The table below lists the degree of spin polarisation near the Fermi level, density of states near the Fermi level and net spin moment per atom of 9 crystals of space group Fm-3m, all calculated with PBE in SIESTA 5.4.2. As a preparation step, all crystal structures were relaxed with PBEsol.

```
crystal   degree of spin polarisation (%)  DOS within 0.2 eV of the Fermi level (states/eV per atom)  net moment per atom (μB)
K2MnAuF6                              100                                                      0.145                     0.400
Sr2FeWO6                              100                                                      0.189                     0.400
Ba2CoWO6                              100                                                      0.463                     0.300
Sr2FeSO6                               97                                                      0.427                     0.404
Cs2IrCl6                               85                                                      0.744                     0.111
FeCoNi6                                76                                                      1.146                     1.050
Fe3Pd                                  71                                                      0.918                     2.176
FeNi6Pt                                70                                                      1.108                     0.873
MnFeNi6                                38                                                      0.715                     1.213
```

The largest net spin moment per atom belongs to Fe3Pd, at 2.176 μB. At the other end sits Cs2IrCl6, whose net spin moment per atom of 0.111 μB is the smallest in the table. As a general pattern, the net spin moment per atom tends to be smaller where the degree of spin polarisation near the Fermi level is higher. Some crystals may not follow it. Looking closely, K2MnAuF6 and Cs2IrCl6 do not fit the pattern. The degree of spin polarisation near the Fermi level is 100 % for K2MnAuF6 and 85 % for Cs2IrCl6, while the net spin moment per atom is 0.400 μB for K2MnAuF6 and 0.111 μB for Cs2IrCl6, so the net spin moment per atom of K2MnAuF6 is larger. On average, the net spin moment per atom is 1.019 μB for the 6 crystals that contain iron and 0.270 μB for the remaining ones.